In the table, calculated values of the mean nearest-neighbour distance, band gap and minimum optical phonon frequency are given for 10 crystals with the half-Heusler structure. The calculations were performed with VASP at the HSE06 level.

```
crystal  mean nearest-neighbour distance (Å)  band gap (eV)  min. optical phonon at Γ (cm⁻¹)
MgInSb                                3.0583           0.00                             92.9
MgAuSb                                2.7996           0.00                            119.0
HfPdSn                                2.7290           0.61                            153.2
NbRuBi                                2.6980           1.12                            167.0
TaIrSn                                2.6735           1.63                            162.5
TiPdSn                                2.6602           0.76                            196.3
TaIrGe                                2.5852           1.65                            184.3
TaIrSi                                2.5548           1.49                            204.8
NbRuAs                                2.5535           1.05                            209.2
NbRuP                                 2.5037           0.95                            254.2
```

Of all entries, NbRuP has the highest minimum optical phonon frequency and MgInSb the lowest, with 254.2 cm⁻¹ and 92.9 cm⁻¹ respectively. Crystals with a higher minimum optical phonon frequency tend to have a smaller mean nearest-neighbour distance.

Not every pair fits. For NbRuBi the minimum optical phonon frequency is 167.0 cm⁻¹ and the mean nearest-neighbour distance is 2.6980 Å. For TaIrSn they are 162.5 cm⁻¹ and 2.6735 Å. The mean nearest-neighbour distance of NbRuBi is larger, although its minimum optical phonon frequency is higher. A mean minimum optical phonon frequency of 210.1 cm⁻¹ is obtained for the 3 crystals that contain niobium, compared with 159.0 cm⁻¹ for the rest.